Crystals that contain nitrogen: densities of states near the Fermi level

Here are 14 crystals that contain nitrogen together with their densities of states near the Fermi level. These values are calculated, not measured: the method is PBE, and the program is Elk 10.4.9. Before these calculations, the crystal structures had been relaxed with PBEsol. The mean atomic mass is not a result of the calculations. It follows directly from the chemical formula.

\begin{tabular}{lrrr}
\hline
crystal & structure & DOS within 0.2 eV of the Fermi level (states/eV per atom) & mean atomic mass (u) \\
\hline
Cr3AlN & Pm-3m & 1.05 & 39 \\
NbVN2 & P3m1 & 0.53 & 43 \\
NbCr2MoN4 & Pmm2 & 0.50 & 44 \\
Cr3GaN & Pm-3m & 0.98 & 48 \\
HfTi2CN2 & P3m1 & 0.35 & 52 \\
TaCr2MoN4 & Pmm2 & 0.49 & 55 \\
Cr3InN & Pm-3m & 1.10 & 57 \\
La2TiMoN4 & P-6m2 & 0.26 & 60 \\
Nb2N & CdI2 type & 0.38 & 67 \\
NbWCN & P3m1 & 0.25 & 76 \\
ZrHf2CN2 & I4/mmm & 0.25 & 81 \\
Hf4CN3 & Pm-3m & 0.26 & 96 \\
HfTaN2 & P-6m2 & 0.32 & 97 \\
Ta2N & CdI2 type & 0.38 & 125 \\
\hline
\end{tabular}

As a rule, a higher mean atomic mass tends to come with a lower density of states near the Fermi level in this table, though not in every case. Compare Cr3InN and NbCr2MoN4. Cr3InN has the higher mean atomic mass, 57 u against 44 u. But its density of states near the Fermi level, 1.10 states/eV per atom, is higher than the 0.50 states/eV per atom of NbCr2MoN4.

Keep in mind that some of these crystals exist only on paper, and calculations of this kind cannot tell us whether all of them can be made.